Films with (001) faces that contain germanium, calculated minimum direct gap, ionisation energy, electron affinity and surface energy relative to the bulk and H2

The table lists the minimum direct gap, ionisation energy, electron affinity and surface energy relative to the bulk and H2 of 6 films with (001) faces that contain germanium, as calculated with PBE in VASP 6.6.1.

| crystal | crystal structure | film | minimum direct gap (eV) | ionisation energy (eV) | electron affinity (eV) | surface energy against bulk and H2 (J/m²) |
|---|---|---|---|---|---|---|
| SiGe2Sn(001) | C2/m | 21.3 Å, H-capped | 0.4 | 4.4 | 4.2 | 0.5 |
| Ge5Sn(001) | C2/m | 10.7 Å, H-capped | 0.5 | 4.6 | 4.1 | 0.5 |
| SiGe2(001) | Cmcm | 13.1 Å, H-capped | 0.4 | 4.3 | 4.0 | 0.2 |
| Si2Ge(001) | C2/c | 9.7 Å, H-capped | 0.9 | 4.6 | 3.7 | 0.1 |
| Ge(001) | P4_32_12 | 5.3 Å, H-capped | 1.9 | 5.2 | 3.4 | 0.4 |
| SiGe(001) | Pnma | 3.4 Å, H-capped | 1.4 | 4.8 | 3.4 | 0.2 |

For Ge(001), an ionisation energy of 5.2 eV is calculated, which is the highest in the table. The lowest ionisation energy is that of SiGe2(001), 4.3 eV. In general, the minimum direct gap is larger where the ionisation energy is higher.